### Table: work function, mean nearest-neighbour distance and density of states near the Fermi level of films that contain tantalum

Calculated values of work function, mean nearest-neighbour distance and density of states near the Fermi level for 8 films that contain tantalum are given below. All runs used PBEsol in GPAW 26.7.0.

| crystal | crystal structure | film | work function (eV) | mean nearest-neighbour distance (Å) | DOS within 0.2 eV of the Fermi level (states/eV per atom) |
|---|---|---|---|---|---|
| TaNbSe8(100) | P422 | 5.9 Å | 4.611 | 2.4832 | 0.5 |
| TaAl(110) | P4/mmm | 11.9 Å | 4.228 | 2.7831 | 0.6 |
| TaMo(100) | Cmmm | 11.2 Å | 3.993 | 2.6797 | 1.2 |
| TaC(110) | – | 9 Å, Ta at the surface | 4.083 | 2.1591 | 0.4 |
| TaMnGe4(100) | C2/m | 4.1 Å | 4.585 | 2.6094 | 0.8 |
| Ta3Ga2Si3Ge(001) | – | 13 Å, Ga at the surface | 4.119 | 2.6000 | 0.4 |
| HfTa2C3(10-10) | P-3m1 | 11.0 Å | 4.477 | 2.1133 | 0.3 |
| TaNbMoP3(10-10) | – | 10 Å, Mo at the surface | 4.537 | 2.4523 | 0.6 |

Of the crystals in the table, TaMo(100) had the highest density of states near the Fermi level (1.2 states/eV per atom) and HfTa2C3(10-10) the lowest density of states near the Fermi level (0.3 states/eV per atom). In most cases, a crystal with a larger mean nearest-neighbour distance also showed a higher density of states near the Fermi level.

One case ran the other way: Ta3Ga2Si3Ge(001), with the larger mean nearest-neighbour distance (2.6000 Å against 2.4523 Å for TaNbMoP3(10-10)), had a density of states near the Fermi level of 0.4 states/eV per atom, lower than the 0.6 states/eV per atom of TaNbMoP3(10-10). Similar mean nearest-neighbour distance did not mean similar density of states near the Fermi level here. For TaMnGe4(100) and Ta3Ga2Si3Ge(001) the mean nearest-neighbour distance was 2.6094 Å and 2.6000 Å, while the density of states near the Fermi level was 0.8 states/eV per atom and 0.4 states/eV per atom.